We calculated the surface energy and mean nearest-neighbour distance for 15 films that contain tungsten with PBE in VASP 6.6.1. The results are given in the table.

| crystal | crystal structure | film | surface energy (J/m²) | mean nearest-neighbour distance (Å) |
|---|---|---|---|---|
| TaWSi4(100) | Cmmm | 9.2 Å | 2.218 | 2.592 |
| TaW(010) | Cmmm | 13.8 Å | 2.727 | 2.765 |
| NbWMo(100) | Fmm2 | 6.4 Å | 3.391 | 2.605 |
| WMo2(001) | Fmmm | 13.5 Å | 2.872 | 2.694 |
| HfWO4(010) | Cmmm | 7.0 Å | 0.793 | 1.980 |
| ZrWN2O2(010) | Pc | 5.1 Å | 0.229 | 1.919 |
| WSiGe(100) | Cmmm | 7.0 Å | 1.864 | 2.560 |
| TiWSi4(110) | F222 | 8.2 Å | 2.322 | 2.489 |
| WP2(010) | Cmc2_1 | 11.2 Å | 1.401 | 2.288 |
| WMo(010) | Cmmm | 11.2 Å | 3.022 | 2.689 |
| HfW(100) | Cmmm | 10.0 Å | 2.262 | 2.770 |
| W2Mo(001) | Fmmm | 6.7 Å | 3.301 | 2.688 |
| WSi2(001) | I4/mmm | 7.9 Å | 2.431 | 2.564 |
| TiNi4W(100) | C2/m | 3.9 Å | 2.446 | 2.577 |
| W2Si3Ge(010) | Amm2 | 6.9 Å | 2.053 | 2.544 |

In this set, the surface energy ranged from 0.229 J/m² for ZrWN2O2(010) to 3.391 J/m² for NbWMo(100). As a rule, though not without exceptions, the crystals with the higher surface energy were also those with the larger mean nearest-neighbour distance. Comparing NbWMo(100) with HfW(100) gave a counterexample. The surface energy of NbWMo(100), 3.391 J/m², was higher than that of HfW(100), 2.262 J/m², whereas its mean nearest-neighbour distance, 2.605 Å, was smaller than the 2.770 Å found for HfW(100). Another departure appeared when W2Mo(001) was compared with TaW(010). Although W2Mo(001) had a higher surface energy (3.301 J/m² versus 2.727 J/m²), the mean nearest-neighbour distance we obtained for it, 2.688 Å, was smaller than that of TaW(010), which was 2.765 Å. Taking only the 4 crystals that contain molybdenum, we obtained a mean surface energy of 3.147 J/m², compared with 1.886 J/m² for all others.